## Calculated band gaps of crystals of space group R3m that contain selenium

Listed here are 11 crystals of space group R3m that contain selenium with their band gaps, calculated with HSEsol in VASP 6.6.1. Before these calculations, the structures were relaxed with PBE+D3(BJ). The column for mean atomic mass is derived from the formula alone.

```
crystal,band gap (eV),mean atomic mass (u)
Sb2Te2Se,0.269,116
Bi3SbSe6,0.354,122
BiSbTe2Se,0.430,133
InSbTeSe2,0.538,104
BiSbTeSe2,0.638,123
ScSbTeSe2,0.729,90
Mo2TeSe2S,0.762,85
ScSbTe2Se,0.801,100
MoTeSe,0.968,101
GaInSe2,1.010,86
MoSe2,1.191,85
```

The mean atomic mass tends to be lower in crystals whose band gap is larger. An exception is BiSbTe2Se. Its band gap is larger than that of Sb2Te2Se (0.430 eV against 0.269 eV), but its mean atomic mass is higher: 133 u against 116 u. The mean band gap is 0.537 eV over the 7 crystals that contain antimony and 0.983 eV over the remaining ones.

Whether every crystal here can be made is not shown by calculations of this kind. Some of them exist only on paper.